## Crystals that contain tungsten: volume per atom and bulk modulus

Each row is one of 6 crystals that contain tungsten, with its calculated volume per atom and bulk modulus. The method was PBE, and the program was CP2K 2026.2.

| crystal | structure | volume per atom (Å³) | bulk modulus (GPa) |
|---|---|---|---|
| K2WCl6 | Fm-3m | 27.7 | 13.3 |
| TiWTe8 | P422 | 30.5 | 31.9 |
| WS3 | P6/mmm | 27.9 | 74.9 |
| WO3 | ReO3 type | 13.8 | 234.8 |
| WPN | P3m1 | 12.4 | 241.2 |
| WMo | Cmmm | 16.0 | 283.1 |

The largest volume per atom belongs to TiWTe8 (30.5 Å³), and the smallest volume per atom to WPN (12.4 Å³). Sort the rows by volume per atom, and the bulk modulus mostly falls. TiWTe8 and K2WCl6 go against this. TiWTe8 has the larger volume per atom (30.5 Å³ against 27.7 Å³) but the higher bulk modulus (31.9 GPa against 13.3 GPa).